### Calculated density and mean nearest-neighbour distance for crystals that contain zinc

For 8 crystals that contain zinc, density and mean nearest-neighbour distance were computed with r2SCAN+D4, using the unnamed plane-wave code, and are collected below. The column for mean atomic mass is fixed by each formula and was not calculated.

```
crystal	structure	density (g/cm³)	mean atomic mass (u)	mean nearest-neighbour distance (Å)
InGaZnO4	Imma	6.525	44.85	2.0141
Zn2AlAgS2O2	Fmm2	4.793	45.22	2.0350
ZnCdO2	P4/mmm	7.594	52.45	2.2511
Zn2SeS	I-42d	4.814	60.45	2.3585
ZnCd3S4	P-43m	4.683	66.36	2.4155
Zn2GaAgSe4	I-42m	5.520	78.03	2.4453
Mg4ZnCdSe6	P3m1	4.008	62.40	2.5427
ZnTe	R3m	5.677	96.49	2.6354
```

On the whole, mean nearest-neighbour distance and mean atomic mass rise together. Where the mean nearest-neighbour distance is larger, the mean atomic mass is mostly higher too. Not every pair follows the tendency. The mean nearest-neighbour distance of Mg4ZnCdSe6 is larger than that of ZnCd3S4 (2.5427 Å versus 2.4155 Å), while its mean atomic mass of 62.40 u is lower than the 66.36 u of ZnCd3S4.